Crystals with the cubic perovskite structure and their calculated density and lattice parameter a

The table below lists the density and lattice parameter a of 14 crystals with the cubic perovskite structure, as calculated with PBE in VASP. The mean atomic mass is given for reference. It is determined by the formula rather than by the calculations.

| crystal | mean atomic mass (u) | density (g/cm³) | a (Å) |
|---|---|---|---|
| CrSiB3 | 22.5 | 3.235 | 3.865 |
| HfWF3 | 83.9 | 9.120 | 4.242 |
| BaAgF3 | 60.4 | 5.260 | 4.569 |
| PtHBr3 | 87.2 | 7.511 | 4.585 |
| PtWS3 | 95.0 | 7.870 | 4.646 |
| TiWSi3 | 63.2 | 5.126 | 4.678 |
| NaRuS3 | 44.0 | 3.559 | 4.684 |
| CdIrS3 | 80.2 | 6.345 | 4.716 |
| CsPbF3 | 79.4 | 5.598 | 4.902 |
| PtRhSe3 | 107.0 | 7.492 | 4.912 |
| SmAuSe3 | 116.8 | 7.469 | 5.065 |
| NbVTe3 | 105.3 | 5.547 | 5.402 |
| CsPbCl3 | 89.3 | 3.919 | 5.740 |
| CsPbBr3 | 116.0 | 4.432 | 6.012 |

A general tendency may be observed here: the larger the lattice parameter a, the higher, as a rule, the mean atomic mass. The tendency does not hold in every case. Compare NaRuS3 and HfWF3: the former has the larger lattice parameter a (4.684 Å against 4.242 Å), but its mean atomic mass is lower (44.0 u against 83.9 u). Although the lattice parameter a of PtWS3, 4.646 Å, is close to that of NaRuS3, 4.684 Å, their mean atomic masses differ clearly: 95.0 u against 44.0 u.